**Volume per atom, formation energy and density across a set of crystals of space group I-4**

I ran r2SCAN calculations in the unnamed code for 16 crystals of space group I-4, and the table gives the resulting volume per atom, formation energy and density. These results said nothing about whether each crystal can actually be made. Some of them exist only on paper.

| crystal | volume per atom (Å³) | formation energy (eV/atom) | density (g/cm³) |
|---|---|---|---|
| Sc2TaBiO8 | 11.36 | −2.757 | 7.4 |
| ZnAu2SiSe4 | 23.75 | −0.304 | 7.0 |
| CuAgHgSiTe4 | 29.71 | −0.143 | 6.4 |
| LiCuHgPbTe4 | 32.49 | −0.340 | 6.3 |
| Zr2TiGeO8 | 10.62 | −3.173 | 5.6 |
| AlGaCu2Te4 | 27.37 | −0.385 | 5.6 |
| ZnGePbSe4 | 29.79 | −0.439 | 5.3 |
| Al2CuAuS4 | 19.55 | −0.858 | 4.7 |
| Al2CdSe4 | 26.06 | −0.977 | 4.4 |
| AlAg2BS4 | 18.64 | −0.635 | 4.3 |
| SrCdSn2P4 | 28.05 | −0.322 | 4.2 |
| Mg2SiGeAs4 | 24.02 | −0.395 | 3.9 |
| MgBeSi2As4 | 21.15 | −0.317 | 3.8 |
| NaGaSnS4 | 26.05 | −0.859 | 3.1 |
| Li2InBS4 | 18.82 | −1.019 | 3.0 |
| LiSiBO4 | 9.40 | −2.773 | 2.8 |

There was a general tendency for a larger volume per atom to go with a higher formation energy. One exception was ZnGePbSe4: its volume per atom was larger than that of ZnAu2SiSe4 (29.79 Å³ against 23.75 Å³), yet its formation energy was lower (−0.439 eV/atom against −0.304 eV/atom). The comparison of Al2CdSe4 with MgBeSi2As4 was one more case that did not follow the trend. The volume per atom was larger for Al2CdSe4, at 26.06 Å³ compared with 21.15 Å³ for MgBeSi2As4, yet the formation energy of Al2CdSe4 was lower, at −0.977 eV/atom compared with −0.317 eV/atom.